We consider 14 crystals that contain niobium. Their Poisson's ratio, bulk modulus and maximum zone-centre phonon frequency without LO shift were calculated with SIESTA 5.4.2 at the LDA level and are listed below.

```
crystal           structure  Poisson's ratio  bulk modulus (GPa)  max. phonon at Γ, no LO shift (cm⁻¹)
NbNiPt                 Imm2            0.346               267.3                                   231
Nb3W                   P2/m            0.406               227.1                                   247
NbMo              CsCl type            0.337               250.3                                   261
NbGe              rock salt            0.330               168.6                                   273
NbFeSb         half-Heusler            0.298               200.1                                   274
NbNiSi         half-Heusler            0.324               208.6                                   318
NbP                  I4_1md            0.274               211.1                                   399
NbC               rock salt            0.224               337.5                                   555
BaNbO3     cubic perovskite            0.276               203.0                                   578
NbVN2                 P-3m1            0.247               355.9                                   623
Nb3RuO8                Immm            0.343               269.0                                   775
Sr2TiNbO6            P4/mmm            0.263               203.3                                   786
LiNbO3                  R3c            0.249               127.2                                   890
Li2TaNbO6               R-3            0.235               160.3                                   912
```

As the maximum zone-centre phonon frequency without LO shift increases, the Poisson's ratio mostly decreases. Compare Nb3RuO8 with NbFeSb. The maximum zone-centre phonon frequency without LO shift is higher for Nb3RuO8 (775 cm⁻¹, against 274 cm⁻¹), while the Poisson's ratio of Nb3RuO8 is higher (0.343, against 0.298). The tendency is also not followed by Sr2TiNbO6 and NbC. In this pair it is Sr2TiNbO6 that has the higher maximum zone-centre phonon frequency without LO shift, at 786 cm⁻¹ compared with 555 cm⁻¹ for NbC. Its Poisson's ratio, however, is higher, amounting to 0.263 as against 0.224. The Poisson's ratio ranges from 0.224 for NbC to 0.406 for Nb3W.